### Values of degree of spin polarisation near the Fermi level and net spin moment per atom for crystals of two elements

Below are 10 crystals of two elements with their degree of spin polarisation near the Fermi level and net spin moment per atom. All values were calculated with LDA using CP2K 2026.2.

```
crystal   structure  degree of spin polarisation (%)  net moment per atom (μB)
CoNi2     CdI2 type                             73.4                       1.0
VO2          rutile                             66.6                       0.3
Fe3Ni        I4/mmm                             43.6                       2.0
ZnNi3    Cu3Au type                             42.6                       0.3
MnP            Pnma                             37.8                       0.7
VS        rock salt                             35.6                       0.7
MnO       rock salt                             30.1                       2.2
MnB            Pnma                             29.6                       0.9
MnGa         P4/mmm                             25.8                       1.2
VS2        P6_3/mmc                              7.5                       0.1
```

The degree of spin polarisation near the Fermi level ranges from 7.5 % for VS2 up to 73.4 % for CoNi2. In this table, the net spin moment per atom and the degree of spin polarisation near the Fermi level don't seem to be related in any clear way.